The volume per atom and lattice parameter c of crystals of space group P6_3/mmc that contain carbon

Here are the volume per atom and lattice parameter c I calculated for 6 crystals of space group P6_3/mmc that contain carbon, using WC as implemented in SIESTA 5.4.2. The mean atomic mass in the table is not a result of the calculations but follows directly from the formula.

```
crystal	volume per atom (Å³)	mean atomic mass (u)	c (Å)
Zr2InC	18.062	77	14.9723
Hf2InC	17.326	121	14.7409
Ta2InC	15.415	122	14.4098
Ti2InC	14.837	56	14.0980
Ti2SnC	14.702	57	13.6795
Ti3AlC2	12.557	32	18.5764
```

Between the volume per atom and the lattice parameter c I can see no clear relation in this table. The series Ti2InC 14.0980 Å, Zr2InC 14.9723 Å, Hf2InC 14.7409 Å, in which a single element is replaced by the next one down its group, shows the lattice parameter c going up at some steps and down at others. The lattice parameter c ranges from 13.6795 Å for Ti2SnC up to 18.5764 Å for Ti3AlC2.